**Band gaps of crystals of space group P-3m1**

This table lists the band gaps of 8 crystals of space group P-3m1, which I calculated with PBE in CP2K 2026.2. All structures come from an earlier relaxation with PBE+D3(BJ), and I used them as they were. Unlike the other columns, the mean atomic mass needs no calculation beyond the formula.

| crystal | mean atomic mass (u) | band gap (eV) |
|---|---|---|
| TiTeS | 69.2 | 0.000 |
| WTeSe | 130.1 | 0.534 |
| TaAsCl | 97.1 | 0.000 |
| MoSeS | 69.0 | 0.567 |
| Hf2SnSe6 | 105.5 | 0.331 |
| TiPtSe4 | 93.1 | 0.000 |
| Hf3SnS8 | 75.9 | 0.915 |
| NbSeS | 68.0 | 0.000 |

Knowing the mean atomic mass of a crystal in this table tells little about its band gap.